Maximum zone-centre phonon frequency without LO shift and Young's modulus across crystals that contain ruthenium

The table lists maximum zone-centre phonon frequency without LO shift and Young's modulus for 7 crystals that contain ruthenium, calculated with WC in SIESTA.

| crystal | structure | max. phonon at Γ, no LO shift (cm⁻¹) | Young's modulus (GPa) |
|---|---|---|---|
| FeRuS4 | P2/m | 489 | 297.81 |
| Ni3Ru | Cu3Au type | 240 | 271.63 |
| RuO2 | rutile | 725 | 250.87 |
| Al2NiRu | P4/mmm | 391 | 280.91 |
| FeRuSe4 | P2/m | 309 | 222.65 |
| HfRuTe | half-Heusler | 208 | 161.36 |
| ZrRuTe | half-Heusler | 214 | 170.48 |

The Young's modulus is highest for FeRuS4, at 297.81 GPa, and lowest for HfRuTe, at 161.36 GPa. In most cases, the Young's modulus increases as the maximum zone-centre phonon frequency without LO shift does. An exception: the maximum zone-centre phonon frequency without LO shift of RuO2 is higher than that of Al2NiRu (725 cm⁻¹ against 391 cm⁻¹), whereas its Young's modulus is lower (250.87 GPa against 280.91 GPa).